This table holds calculated volume per atom and density for 15 crystals of space group P4/mmm that contain oxygen. I ran the calculations in SevenNet at the SevenNet-0 level.

```json
[
  {"crystal": "TaPb2BiO6", "volume per atom (Å³)": 15.693, "density (g/cm³)": 9.527},
  {"crystal": "Ru2SnPb3O9", "volume per atom (Å³)": 13.258, "density (g/cm³)": 9.072},
  {"crystal": "TiRuBi2O6", "volume per atom (Å³)": 12.523, "density (g/cm³)": 8.790},
  {"crystal": "LaPb2BiO6", "volume per atom (Å³)": 17.653, "density (g/cm³)": 8.073},
  {"crystal": "La2AlCoO6", "volume per atom (Å³)": 11.357, "density (g/cm³)": 6.721},
  {"crystal": "LiHf2GaO6", "volume per atom (Å³)": 13.315, "density (g/cm³)": 6.605},
  {"crystal": "Sr2HfNbO6", "volume per atom (Å³)": 13.966, "density (g/cm³)": 6.452},
  {"crystal": "LaLuSc2O6", "volume per atom (Å³)": 13.173, "density (g/cm³)": 6.300},
  {"crystal": "Ba2ScNbO6", "volume per atom (Å³)": 14.557, "density (g/cm³)": 5.801},
  {"crystal": "Ca2TaInO6", "volume per atom (Å³)": 13.690, "density (g/cm³)": 5.724},
  {"crystal": "Na2TiWO6", "volume per atom (Å³)": 12.015, "density (g/cm³)": 5.164},
  {"crystal": "BaCaTi2O6", "volume per atom (Å³)": 12.443, "density (g/cm³)": 4.926},
  {"crystal": "ScAlGa2O6", "volume per atom (Å³)": 11.825, "density (g/cm³)": 4.316},
  {"crystal": "Ca2NbFeO6", "volume per atom (Å³)": 12.712, "density (g/cm³)": 4.244},
  {"crystal": "NaNbSO2", "volume per atom (Å³)": 15.817, "density (g/cm³)": 3.778}
]
```

The volume per atom ranges from 11.357 Å³ for La2AlCoO6 to 17.653 Å³ for LaPb2BiO6. In these data the volume per atom shows no clear dependence on the density. Mean atomic mass divided by volume per atom gives the density. In the units used here, u and Å³, the quotient times 1.6605 is the density in g/cm³. Averaged over the 3 crystals that contain lead, the volume per atom is 15.535 Å³. For the rest it is 13.116 Å³.